## Minimum direct gap, ionisation energy and electron affinity of films with (11-20) faces

Below are calculated minimum direct gap, ionisation energy and electron affinity for 8 films with (11-20) faces. Method: LDA, program: CP2K. Before these calculations, the structures had been relaxed with PBEsol.

| crystal | crystal structure | film | minimum direct gap (eV) | ionisation energy (eV) | electron affinity (eV) |
|---|---|---|---|---|---|
| ZnCd3Se4(11-20) | P3m1 | 10.5 Å | 1.38 | 5.82 | 4.44 |
| GaInN2(11-20) | P3m1 | 10.1 Å | 0.76 | 5.77 | 5.02 |
| Al3InN4(11-20) | P3m1 | 8.0 Å | 1.43 | 5.64 | 4.21 |
| AlGa3As3P(11-20) | R3m | 6.0 Å | 0.44 | 5.26 | 5.05 |
| CdHg4Te5(11-20) | R3m | 6.9 Å | 1.00 | 5.11 | 4.10 |
| GeSn3C2(11-20) | P3m1 | 3.7 Å | 0.66 | 4.94 | 4.38 |
| B2PN(11-20) | P3m1 | 8.6 Å | 0.90 | 4.94 | 4.16 |
| Al2CS(11-20) | R3m | 3.4 Å | 1.91 | 4.83 | 2.94 |

The largest minimum direct gap belongs to Al2CS(11-20) (1.91 eV), the smallest to AlGa3As3P(11-20) (0.44 eV). On the whole, electron affinity goes down as minimum direct gap goes up: where the minimum direct gap is larger, the electron affinity tends to be smaller. This does not hold for ZnCd3Se4(11-20) and B2PN(11-20), though: the minimum direct gap of ZnCd3Se4(11-20) is larger (1.38 eV compared with 0.90 eV), yet its electron affinity is larger than that of B2PN(11-20) (4.44 eV compared with 4.16 eV). Al3InN4(11-20) and CdHg4Te5(11-20) are another exception: Al3InN4(11-20) has the larger minimum direct gap (1.43 eV against 1.00 eV), yet its electron affinity is larger (4.21 eV against 4.10 eV).